### Net spin moments per atom of crystals that contain iron: calculated values

Calculations with LDA in SIESTA gave the net spin moments per atom for 8 crystals that contain iron, which are tabulated below. The geometries were taken from an earlier relaxation with PBE+D3(BJ). The mean atomic mass was not a result of the calculations but followed from the chemical formula.

```
crystal	net moment per atom (μB)	mean atomic mass (u)
Mn2FeO6 (Cmce)	0.9	29.1
NbFeS4 (P-6m2)	0.2	46.2
FeCuPCl (Pmm2)	0.0	46.5
Sr2CaFe2Sb2O8 (I4/mmm)	0.4	46.6
Sr3Fe2Br2O5 (I4/mmm)	0.6	51.2
ZnFeAsCl (Cm)	0.0	57.9
Sr2FeBr2O2 (I4/mmm)	0.5	60.4
Fe3Te2Se (P4mm)	1.0	83.6
```

Within this set of crystals, the net spin moment per atom showed no clear dependence on the mean atomic mass.